For 8 crystals of space group I4mm, the table shows densities of states near the Fermi level. These are results of LDA calculations run in Quantum ESPRESSO. Before these calculations, each structure was relaxed using r2SCAN. Unlike the other columns, mean atomic mass follows from the formula alone.

| crystal | mean atomic mass (u) | DOS within 0.2 eV of the Fermi level (states/eV per atom) |
|---|---|---|
| Hg4PbSe2S3 | 126 | 0.405 |
| LaRhGe3 | 92 | 0.321 |
| HfTiSnN3 | 65 | 0.359 |
| HfTiNbN3 | 60 | 0.335 |
| ZrHfTiN3 | 60 | 0.342 |
| ZrAlMoN3 | 43 | 0.438 |
| Ti3NbMoN5 | 40 | 0.486 |
| VMoO5 | 32 | 0.293 |

The density of states near the Fermi level and the mean atomic mass appear unrelated across this table. At the top of the range in density of states near the Fermi level stands Ti3NbMoN5, with 0.486 states/eV per atom. At the bottom stands VMoO5, with 0.293 states/eV per atom.